### Calculated volume per atom, density and minimum direct gap for crystals that contain chlorine

Computed values of the volume per atom, density and minimum direct gap are given for 12 crystals that contain chlorine. We used rSCAN within VASP. Unlike the other columns, the mean atomic mass comes from the formula.

```
crystal    structure  volume per atom (Å³)  mean atomic mass (u)  density (g/cm³)  minimum direct gap (eV)
CsCl       rock salt                42.802                  84.2            3.266                    5.450
KClO3         P2_1/m                16.661                  24.5            2.443                    6.042
NaTlCl3        Fm-3m                33.657                  66.7            3.293                    1.682
NaClO3        P2_1/m                13.402                  21.3            2.638                    5.738
KCl        CsCl type                26.562                  37.3            2.330                    6.002
Ba2NaClO6      Fm-3m                12.925                  42.9            5.513                    1.428
TlCl       CsCl type                28.085                 119.9            7.090                    2.469
CsPbBrCl2     P4/mmm                37.945                  98.2            4.297                    2.073
Ba2PCl          R-3m                35.394                  85.3            4.000                    1.420
Ba2AsCl         R-3m                36.662                  96.3            4.360                    1.362
KCl        rock salt                30.887                  37.3            2.004                    5.793
CaCl2       fluorite                24.898                  37.0            2.467                    5.340
```

Crystals with a higher density tend to have a smaller minimum direct gap. The trend is not strict. Compare TlCl with Ba2PCl. The density is higher for TlCl (7.090 g/cm³ against 4.000 g/cm³). The minimum direct gap is larger for TlCl (2.469 eV against 1.420 eV). The minimum direct gap spans from 1.362 eV for Ba2AsCl to 6.042 eV for KClO3.